**Films that contain cobalt: calculated work function and surface energy**

This table collects our PBEsol results for the work function and surface energy of 19 films that contain cobalt. We run all calculations in Quantum ESPRESSO.

```
crystal          crystal structure    film  work function (eV)  surface energy (J/m²)
V2CoSe4(010)                  C2/m   8.3 Å                4.89                    0.9
Al3Co(111)              Cu3Au type  10.9 Å                4.34                    1.0
CoNiSiGe(001)                 P2_1   4.5 Å                4.68                    1.2
CoAuSiGe(100)               Pmn2_1   5.4 Å                4.61                    1.4
InCo2Sb(100)                  C2/m  18.1 Å                4.39                    1.4
LiGaCo2O4(010)                C2/m   4.2 Å                4.21                    1.4
CaCoNiP2(100)                I-4m2   7.7 Å                3.98                    1.4
Hf3Co2Ge3(001)                Cmcm   6.6 Å                4.57                    2.0
Ti2AlCo2Ir(010)               Amm2   5.6 Å                4.52                    2.4
Fe2Co3Ge(10-10)              P-3m1  10.3 Å                4.54                    2.4
Ti2AlCo4Ag(100)               Cmmm   6.0 Å                4.60                    2.5
MnGaCo2(110)               Heusler   8.0 Å                4.79                    2.5
CoNi3Si2(010)               P2_1/m   7.3 Å                5.05                    2.5
Al3CoRhRu(010)                Amm2   8.3 Å                4.86                    2.5
VAlFeCo(110)                 F-43m   6.0 Å                4.81                    2.6
Co5Ru(100)                    C2/m   6.1 Å                5.19                    2.7
Co3Ru(0001)               P6_3/mmc   8.0 Å                5.14                    2.7
Co2W2BP(010)                Pmn2_1   5.8 Å                5.01                    3.0
CoB(001)                      Pnma   7.8 Å                5.20                    3.6
```

Crystals with a larger work function mostly have a higher surface energy as well. V2CoSe4(010) and Ti2AlCo2Ir(010) go against this tendency: V2CoSe4(010) has the larger work function (4.89 eV against 4.52 eV), yet its surface energy is lower, 0.9 J/m² against 2.4 J/m². The work function of V2CoSe4(010) is 4.89 eV and that of Al3CoRhRu(010) is 4.86 eV, almost the same, yet the surface energy differs clearly, 0.9 J/m² against 2.5 J/m². The 3 crystals that contain ruthenium have a mean work function of 5.06 eV, the others one of 4.64 eV. Of all entries, CoB(001) shows the largest work function (5.20 eV) and CaCoNiP2(100) the smallest work function (3.98 eV).